## Table of in-plane Young's modulus, mean nearest-neighbour distance, band gap and effective hole mass for single layers

With PW91 in VASP, we calculate the in-plane Young's modulus, mean nearest-neighbour distance, band gap and effective hole mass of 6 single layers and list them below.

| crystal | in-plane Young's modulus (N/m) | mean nearest-neighbour distance (Å) | band gap (eV) | hole mass (mₑ) |
|---|---|---|---|---|
| HfSe2 | 66 | 2.6858 | 0.637 | 0.181 |
| AuI | 6 | 2.6330 | 2.156 | 0.419 |
| AuBr | 8 | 2.4891 | 2.097 | 0.521 |
| YTeI | 28 | 3.0605 | 2.065 | 0.572 |
| BiTeI | 25 | 3.1455 | 1.501 | 0.824 |
| HfO2 | 161 | 2.1044 | 4.894 | 1.628 |

The band gap ranges from 0.637 eV for HfSe2 to 4.894 eV for HfO2. Crystals with a larger band gap mostly have a smaller mean nearest-neighbour distance. AuI and AuBr break the tendency. The band gap is larger for AuI (2.156 eV, against 2.097 eV), while the mean nearest-neighbour distance is larger for AuI (2.6330 Å, against 2.4891 Å). A similar band gap does not guarantee a similar mean nearest-neighbour distance: AuBr and YTeI give 2.097 eV and 2.065 eV, but 2.4891 Å and 3.0605 Å.